Computed surface energy and mean nearest-neighbour distance for a set of films with (110) faces that contain molybdenum

The surface energy and mean nearest-neighbour distance in this table belong to 11 films with (110) faces that contain molybdenum and result from calculations with PET-MAD-S 1.6 in UPET 0.3.1.

```
crystal       crystal structure    film  surface energy (J/m²)  mean nearest-neighbour distance (Å)
W2Mo(110)                  Cmme   6.4 Å                    3.6                               2.5898
WMo(110)              CsCl type  17.8 Å                    3.2                               2.6987
WMo6(110)                  C2/m   8.7 Å                    3.2                               2.5571
Nb3Mo4(110)                C2/m   9.2 Å                    3.0                               2.6321
Mo(110)                     bcc   4.5 Å                    2.8                               2.5440
MoB(110)               I4_1/amd   4.4 Å                    2.8                               2.0132
Nb2Mo3(110)              I4/mmm   4.5 Å                    2.6                               2.5869
W2MoSi6(110)               Fmmm   7.8 Å                    2.5                               2.4530
WMoSi4(110)                C2/m  11.8 Å                    2.3                               2.5503
MoSi2(110)               I4/mmm   6.8 Å                    2.2                               2.5296
MoC(110)            zinc blende   8.2 Å                    1.8                               1.9757
```

You can see a tendency for the surface energy to be higher where the mean nearest-neighbour distance is larger. WMoSi4(110) does not fit this tendency: its mean nearest-neighbour distance is larger than that of MoB(110) (2.5503 Å against 2.0132 Å), yet its surface energy is lower, 2.3 J/m² against 2.8 J/m². The mean surface energy is 2.3 J/m² for the 3 crystals that contain silicon and 2.9 J/m² for the rest. W2Mo(110) and Nb2Mo3(110) have nearly the same mean nearest-neighbour distance (2.5898 Å and 2.5869 Å) but clearly different surface energies: 3.6 J/m² and 2.6 J/m². W2Mo(110) has the highest surface energy in the table, 3.6 J/m², and MoC(110) has the lowest, 1.8 J/m².